# Table of c-axis product of resistivity and mean free path, Fermi velocity and electron mean free path at 300 K for crystals of two elements

Using the unnamed code and r2SCAN, we obtained the c-axis product of resistivity and mean free path, Fermi velocity and electron mean free path at 300 K of 11 crystals of two elements, listed in the table that follows. The mean atomic mass in the table is not a calculated quantity. It follows directly from the chemical formula.

```
crystal,mean atomic mass (u),c-axis product of resistivity and mean free path (×10⁻¹⁶ Ω m²),mean Fermi velocity (×10⁵ m/s),electron mean free path at 300 K (nm)
PtIr (WC type),193.7,3.86,3.4,2.41
IrRu (P4/mmm),146.6,4.05,7.1,6.69
IrRu (R-3m),146.6,4.29,7.2,6.72
AlRu (WC type),64.0,4.85,7.1,18.49
NbC (NiAs type),52.5,5.28,4.5,3.38
AlNi (WC type),42.8,6.43,6.5,23.05
ZnPt (WC type),130.2,7.26,8.0,15.13
CuAg (WC type),85.7,8.48,11.6,20.91
TaMo2 (I4/mmm),124.3,10.63,8.1,23.67
Hf2N (CdI2 type),123.7,10.94,3.4,3.21
MgZr3 (I4/mmm),74.5,27.62,2.5,4.48
```

Looking at the electron mean free path at 300 K, the largest value belongs to TaMo2 (23.67 nm) and the smallest to PtIr (2.41 nm). Crystals with a higher Fermi velocity mostly show a longer electron mean free path at 300 K too, although not every pair need follow this. The trend does not hold for IrRu (R-3m) and AlNi. Although the Fermi velocity of IrRu (R-3m) is higher (7.2 ×10⁵ m/s versus 6.5 ×10⁵ m/s), its electron mean free path at 300 K (6.72 nm) is shorter than that of AlNi (23.05 nm). The 3 crystals that contain iridium have a mean electron mean free path at 300 K of 5.27 nm, compared with 14.04 nm for the rest. ZnPt (8.0 ×10⁵ m/s) and TaMo2 (8.1 ×10⁵ m/s) match closely in Fermi velocity. Their electron mean free path at 300 K, however, is 15.13 nm and 23.67 nm, respectively.